The density and minimum optical phonon frequency of crystals of space group P-4m2 from calculation

Using LAMMPS 22 Jul 2025, I obtained the density and minimum optical phonon frequency of 8 crystals of space group P-4m2 at the rigid-ion Morse level. These calculated values are listed in the table.

| crystal | density (g/cm³) | min. optical phonon at Γ (cm⁻¹) |
|---|---|---|
| TiSi2SnO8 | 2.28 | 12.83 |
| Si3SnO8 | 2.34 | −58.71 |
| SiGeSn2O8 | 2.73 | 26.89 |
| Al2O3 | 3.30 | −279.45 |
| Li4Zr2SiGeO10 | 3.87 | −96.77 |
| MgZn3O4 | 5.02 | 112.19 |
| CaZn5O6 | 5.09 | 40.19 |
| ZrGeO4 | 5.79 | −164.09 |

The density and the minimum optical phonon frequency show no consistent relation across these crystals. The calculated minimum optical phonon frequency is lowest for Al2O3, with −279.45 cm⁻¹, and highest for MgZn3O4, with 112.19 cm⁻¹. Negative values in the table of phonon frequencies stand for imaginary frequencies. Where they appear, the structure is not stable in the form considered here. These calculations leave open whether each crystal can be made. Some of the structures exist only on paper.